**Calculated density of states near the Fermi level and substitution energy of tantalum-doped crystals**

The density of states near the Fermi level and substitution energy of 9 tantalum-doped crystals were computed with PBEsol. VASP 6.6.1 was used for all runs, and the table shows the results.

| crystal | crystal structure | defect | DOS within 0.4 eV of the Fermi level (states/eV per atom) | substitution energy (eV) |
|---|---|---|---|---|
| ZrHf | WC type | Ta-doped, +2% biaxial strain in the (0001) plane, cell of 36 atoms | 1.001 | 0.690 |
| Nb3W | Pmmm | Ta-doped, −0.8% biaxial strain in the (100) plane, cell of 32 atoms | 0.983 | 0.026 |
| ZrHf5 | P-6m2 | Ta-doped, cell of 24 atoms | 0.964 | 0.627 |
| WMo7 | Im-3m | Ta-doped, cell of 32 atoms | 0.623 | −0.530 |
| OsO2 | P4_2/mnm | Ta-doped, cell of 24 atoms | 0.541 | −5.231 |
| YIr2Si2 | P4/nmm | Ta-doped, cell of 30 atoms | 0.448 | 2.952 |
| W | Pm-3n | Ta-doped, cell of 32 atoms | 0.432 | 0.107 |
| Au | bcc | Ta-doped, cell of 32 atoms | 0.306 | 0.052 |
| WMo3C4 | Imm2 | Ta-doped, cell of 32 atoms | 0.235 | −0.126 |

The data give no clear trend between the density of states near the Fermi level and the substitution energy. At the top of the range in density of states near the Fermi level is Ta-doped ZrHf, with 1.001 states/eV per atom. At the bottom is Ta-doped WMo3C4, with 0.235 states/eV per atom. The defect energies are for neutral defects. Atoms are exchanged with the pure elements.